# Mean nearest-neighbour distance and surface energy of films with (010) faces

This page collects 12 films with (010) faces together with their mean nearest-neighbour distance and surface energy, which we calculated with PET-MAD-S 1.6 using UPET.

\begin{tabular}{lrrrr}
\hline
crystal & crystal structure & film & mean nearest-neighbour distance (Å) & surface energy (J/m²) \\
\hline
ZrHf2WC4(010) & C2/m & 4.8 Å & 2.173 & 3.536 \\
Pt2SiGe(010) & Pmc2\_1 & 6.0 Å & 2.356 & 1.716 \\
Cu2GeSe3(010) & Imm2 & 17.8 Å & 2.360 & 0.303 \\
ZnGa8Pt(010) & C222 & 17.3 Å & 2.532 & 0.773 \\
WSiGe(010) & Cmmm & 4.0 Å & 2.554 & 1.647 \\
HfTaSi(010) & Pnma & 3.6 Å & 2.599 & 2.659 \\
Mg2PdPt(010) & C2/m & 6.0 Å & 2.613 & 1.259 \\
TiAl2(010) & Pmmn & 5.6 Å & 2.738 & 1.610 \\
Sn2Te5(010) & C2/m & 8.6 Å & 2.808 & 0.301 \\
PbCl2(010) & Pnma & 6.7 Å & 2.811 & 0.224 \\
Rb2CaHfSe4(010) & C2/m & 4.0 Å & 2.823 & 0.311 \\
CsPbBr3(010) & Pnma & 4.7 Å & 2.932 & 0.137 \\
\hline
\end{tabular}

Looking at the mean nearest-neighbour distance, the values span from 2.173 Å for ZrHf2WC4(010) to 2.932 Å for CsPbBr3(010). There is a general tendency for the surface energy to be lower in crystals whose mean nearest-neighbour distance is larger, with some exceptions. TiAl2(010) and Cu2GeSe3(010) break the pattern: TiAl2(010) has the larger mean nearest-neighbour distance of the two (2.738 Å versus 2.360 Å), and still its surface energy (1.610 J/m²) is higher than that of Cu2GeSe3(010) (0.303 J/m²). A similar mean nearest-neighbour distance does not guarantee a similar surface energy, as Pt2SiGe(010) and Cu2GeSe3(010) show. Their mean nearest-neighbour distance values are 2.356 Å and 2.360 Å, but their surface energy values are 1.716 J/m² and 0.303 J/m².